For 10 crystals of three elements I calculated the effective hole mass, band gap and effective electron mass with GLLB-SC, using GPAW 26.7.0, and the following table sets out the results. The geometries used here come from an earlier relaxation with r2SCAN, which is a different method. I have included the mean atomic mass, but it was not calculated in the same sense as the other columns. It comes from the formula alone.

| crystal | mean atomic mass (u) | hole mass (mₑ) | band gap (eV) | electron mass (mₑ) |
|---|---|---|---|---|
| ZnCd3Se4 (Pm) | 89.81 | 0.32 | 1.499 | 0.10 |
| ZnHgS2 (P3m1) | 82.52 | 0.34 | 1.065 | 0.11 |
| PbZrO3 (cubic perovskite) | 69.28 | 0.61 | 4.656 | 0.34 |
| Na4Br3Cl (Pm-3m) | 45.89 | 1.28 | 8.223 | 0.39 |
| Sr3SeS2 (P-3m1) | 67.66 | 0.69 | 4.653 | 0.44 |
| SrCa2P2 (P-3m1) | 45.94 | 0.82 | 3.432 | 0.80 |
| PbTiO3 (Amm2) | 60.61 | 0.56 | 3.371 | 1.04 |
| BaSrGe (half-Heusler) | 99.19 | 0.72 | 0.800 | 1.05 |
| Ti2CN4 (P-3m1) | 23.40 | 3.27 | 1.997 | 1.06 |
| MgCN2 (R-3m) | 16.08 | 1.54 | 6.243 | 1.12 |

At one end of the range in effective electron mass stands MgCN2 with 1.12 mₑ, at the other ZnCd3Se4 with 0.10 mₑ. Where the effective hole mass is larger, the effective electron mass is mostly larger as well. I would point to Na4Br3Cl and PbTiO3 as a case that goes against this. Although Na4Br3Cl has the larger effective hole mass (1.28 mₑ, compared with 0.56 mₑ), its effective electron mass (0.39 mₑ) is smaller than that of PbTiO3 (1.04 mₑ).